This table holds calculated electron affinity, ionisation energy and band gap of 7 films with (111) faces. Method: PBEsol, program: ABINIT.

```
crystal,crystal structure,film,electron affinity (eV),ionisation energy (eV),band gap (eV)
C(111),diamond,"12.3 Å, H-capped",0.76,3.5,2.766
Li2O(111),antifluorite,7.9 Å,0.93,4.0,3.035
Li2Te(111),antifluorite,3.7 Å,1.61,4.8,3.146
Li2Se(111),antifluorite,3.4 Å,1.63,4.7,3.116
CaCl2(111),fluorite,7.6 Å,2.11,7.3,5.229
Mg2Ge(111),antifluorite,14.7 Å,2.92,3.3,0.385
Si(111),diamond,"15.7 Å, H-capped",3.91,4.7,0.782
```

CaCl2(111) has the largest band gap in the table, 5.229 eV, and Mg2Ge(111) the smallest, 0.385 eV. The band gap and the ionisation energy tend to rise together: a larger band gap mostly comes with a higher ionisation energy. The trend fails for Li2O(111) against Si(111). Band gap: 3.035 eV and 0.782 eV. Ionisation energy: 4.0 eV and 4.7 eV. So Li2O(111) has the larger band gap, yet its ionisation energy is lower.